Below are 18 point defects in crystals that contain molybdenum. Their distance to the site's neighbours and change in volume per atom come from calculations with rev-vdW-DF2, run in VASP 6.6.1.

```
crystal      crystal structure                      defect  mean distance to neighbours (Å)  change in volume (%)
TaMoTe3S                  P3m1                    8.33% Bi                             2.90                 -0.21
MoS2                  P6_3/mmc                      25% Cl                             2.57                  1.64
Mo2Te3Se                  P3m1                    16.7% As                             2.51                 -3.90
WMoTe3Se                    Pm                    8.33% Bi                             2.89                 -0.27
WMoSeS3                     Cm  Re-doped, cell of 24 atoms                             2.43                 -0.19
WMoSe4                    Pmmn                    12.5% Bi                             2.92                  3.89
MoSe2                 P6_3/mmc                      25% In                             2.71                  5.03
Nb2WMoSe8                 Pmm2  Cl-doped, cell of 24 atoms                             2.57                 -0.48
WMo3Te8                  P-6m2                    12.5% Sb                             2.80                 -1.70
TiMoS4                   P-6m2  Fe-doped, cell of 24 atoms                             2.32                 -1.04
WMo3Te4S4                 P3m1  Br-doped, cell of 36 atoms                             2.63                 -0.82
WMoS4                     Pmmn                    12.5% Al                             2.42                  0.29
WMoTe2S2                 P-6m2  Nb-doped, cell of 24 atoms                             2.75                  0.20
ReMo3S8                   Pmm2                    3.12% As                             2.56                  0.61
Ti3MoTe4Se4               P3m1                      25% Bi                             3.06                  0.15
Mo4Te7Se                  P3m1  As-doped, cell of 36 atoms                             2.54                 -1.48
MoTeSe                    P3m1                      25% Nb                             2.61                  1.31
Mo4Te5S3                    Cm  Se-doped, cell of 24 atoms                             2.57                  0.80
```

The distance to the site's neighbours is largest for Ti3MoTe4Se4 with 25% Bi (3.06 Å) and smallest for Fe-doped TiMoS4 (2.32 Å). Knowing the change in volume per atom of a crystal here tells us little about its distance to the site's neighbours. The two are not clearly related.